### Computed volume per atom and formation energy in crystals that contain germanium

For 9 crystals that contain germanium, we collect here the volume per atom and formation energy as obtained from r2SCAN calculations carried out in GPAW 26.7.0. Unlike the other columns, the mean atomic mass is fixed by the formula and needs no calculation.

| crystal | structure | volume per atom (Å³) | formation energy (eV/atom) | mean atomic mass (u) |
|---|---|---|---|---|
| V3Ge | Pm-3n | 13.4 | -0.381 | 56.36 |
| Ge2Sn6Te2Se5S | Pm | 28.3 | -0.317 | 96.23 |
| WMoSi3Ge | Amm2 | 13.9 | -0.268 | 72.78 |
| Ni2Ir5Si2Ge2 | P3m1 | 14.0 | -0.229 | 116.36 |
| Ge2SnS3 | P4/mmm | 21.3 | -0.218 | 60.02 |
| VMoGe3As | Cm | 14.9 | -0.123 | 73.28 |
| GeSn | Imm2 | 28.7 | 0.056 | 95.67 |
| ZrSi5Ge4C2 | Cm | 18.3 | 0.108 | 45.52 |
| Ge3Sn2Pb3 | P3m1 | 32.6 | 0.218 | 134.61 |

Of all entries, Ge3Sn2Pb3 shows the largest volume per atom and V3Ge the smallest. A higher formation energy generally goes along with a larger volume per atom in this set.

Among the departures from this tendency is VMoGe3As. Its formation energy of -0.123 eV/atom exceeds the -0.317 eV/atom of Ge2Sn6Te2Se5S, whereas its volume per atom (14.9 Å³) is smaller than the 28.3 Å³ found for Ge2Sn6Te2Se5S. For the 4 entries that contain tin, the mean volume per atom comes to 27.7 Å³. The other entries average 14.9 Å³.